**Table of crystals that contain carbon with band gap and effective electron mass**

This table holds band gap and effective electron mass of 7 crystals that contain carbon. None of it is measured. I calculated everything with TASK in VASP 6.6.1. I relaxed all crystal structures with rVV10 before these calculations. The mean atomic mass is not a calculated result. It follows from the formula.

```
crystal    structure  band gap (eV)  mean atomic mass (u)  electron mass (mₑ)
H4CN2O      P2_12_12          6.734                   7.5                3.57
H4SeCN2     P2_12_12          3.664                  15.4                1.67
H4CSN2      P2_12_12          4.098                   9.5                1.56
H3CBr         P2_1/c          5.648                  19.0                1.33
H3CF          P2_1/c          9.446                   6.8                1.25
TeH4CN2     P2_12_12          2.934                  21.5                1.22
Ag2C2SN2O         Pm          2.785                  39.5                0.71
```

The band gap ranges from 2.785 eV for Ag2C2SN2O to 9.446 eV for H3CF. Where the band gap is larger, the mean atomic mass is mostly lower. Compare H3CBr and H4SeCN2. The band gap of H3CBr is larger (5.648 eV against 3.664 eV), but its mean atomic mass, 19.0 u, is higher than that of H4SeCN2, 15.4 u.